## Crystals of three elements and their mean nearest-neighbour distance and density

Below are mean nearest-neighbour distance and density of 8 crystals of three elements, calculated with SevenNet-l3i5 using SevenNet. The column of mean atomic mass is taken from the formulas alone.

```
crystal   structure  mean nearest-neighbour distance (Å)  mean atomic mass (u)  density (g/cm³)
NiPtRu2        C2/m                               2.6267                   114            13.71
DyCoSi         Pnma                               2.5172                    83             8.31
MnCu7Sb4       Amm2                               2.6408                    82             8.17
NbMnP          Pnma                               2.4033                    60             7.47
Ni3TeO6          R3                               1.9902                    40             6.18
MgCdTe2       P-4m2                               2.8321                    98             4.59
NaCuO2       Cmc2_1                               1.9758                    30             3.97
Si16Ge3C         P1                               2.2636                    34             2.85
```

At the top of the range in mean nearest-neighbour distance stands MgCdTe2 with 2.8321 Å. At the bottom stands NaCuO2 with 1.9758 Å. As a rule, the entries with a larger mean nearest-neighbour distance are also those with a higher mean atomic mass. Compare MnCu7Sb4 with NiPtRu2. MnCu7Sb4 has the larger mean nearest-neighbour distance, 2.6408 Å against 2.6267 Å, and still its mean atomic mass of 82 u is lower than the 114 u of NiPtRu2.